The volume per atom, Young's modulus and band gap of crystals of three elements

The table lists 12 crystals of three elements with their volume per atom, Young's modulus and band gap. All values were calculated with r2SCAN in VASP 6.6.1.

```
crystal          structure  volume per atom (Å³)  Young's modulus (GPa)  band gap (eV)
ZrCo2Si2            I4/mmm                 13.28                  310.1          0.000
MgVO2                 C2/m                  9.56                  303.3          1.554
Mg3ZnO4              Pm-3m                  9.39                  295.3          3.037
GeSnO4                Pmmm                 10.81                  291.9          1.508
Zr3GeO8               Cmmm                 11.98                  277.9          2.877
AlInO3    cubic perovskite                  9.86                  265.3          0.000
Al2GaP3              I-4m2                 20.41                  130.8          1.908
In2PN               Pmc2_1                 20.19                  106.3          0.000
SrCu2S2             I4/mmm                 17.86                   70.6          1.352
LaCdHg2            Heusler                 25.24                   47.4          0.000
MgCd2Te3            P6_3mc                 34.77                   36.5          1.616
K2NiAs2               Cmcm                 26.39                   35.1          0.350
```

The Young's modulus and the volume per atom tend to move in opposite directions. A higher Young's modulus usually comes with a smaller volume per atom. Compare ZrCo2Si2 with AlInO3. The Young's modulus is 310.1 GPa for ZrCo2Si2 and 265.3 GPa for AlInO3. The volume per atom is 13.28 Å³ for ZrCo2Si2 and 9.86 Å³ for AlInO3, so it is larger for the crystal with the higher Young's modulus. The mean Young's modulus is 286.7 GPa for the 5 crystals that contain oxygen, and 105.3 GPa for the others. Of all crystals in the table, ZrCo2Si2 has the highest Young's modulus and K2NiAs2 the lowest.